### Calculated Debye temperature, bulk modulus and elastic constant C33 for crystals that contain oxygen

The table lists Debye temperature, bulk modulus and elastic constant C33 for 13 crystals that contain oxygen, calculated with PET-OMat-S in UPET.

| crystal | structure | elastic Debye temperature (K) | bulk modulus (GPa) | C33 (GPa) |
|---|---|---|---|---|
| Hf2TiSiO8 | I-4m2 | 500 | 207.51 | 421 |
| MoSnO4 | I4_1md | 497 | 193.87 | 387 |
| La2VAlO6 | P4/mmm | 545 | 173.57 | 276 |
| ZrO2 | P4_2/nmc | 465 | 168.80 | 256 |
| Ba2LaVO6 | I4/m | 332 | 122.65 | 233 |
| Li2HfMoO6 | R3 | 524 | 113.19 | 230 |
| MoSeO2 | P4/mmm | 491 | 120.66 | 196 |
| SrCaO2 | P4/mmm | 508 | 92.39 | 179 |
| ZnCdO2 | P-4m2 | 307 | 107.80 | 134 |
| BeCd3O4 | I-42m | 318 | 113.04 | 133 |
| CaRh2O6 | P-31m | 416 | 90.11 | 84 |
| KV2SbO8 | R-3 | 349 | 18.52 | 71 |
| Ba2MnHgO4 | P4/mmm | 221 | 27.97 | 17 |

- The highest Debye temperature belongs to La2VAlO6, at 545 K. The lowest Debye temperature belongs to Ba2MnHgO4, at 221 K.
- On the whole, the elastic constant C33 is higher where the Debye temperature is higher.
- SrCaO2 is an exception: its Debye temperature is higher than that of ZrO2 (508 K against 465 K), yet its elastic constant C33 is lower (179 GPa against 256 GPa).
- Another exception: Li2HfMoO6 exceeds MoSnO4 in Debye temperature (524 K against 497 K), while its elastic constant C33 of 230 GPa is lower than the 387 GPa of MoSnO4.
- The mean Debye temperature is 504 K among the 3 crystals that contain molybdenum and 396 K among the others.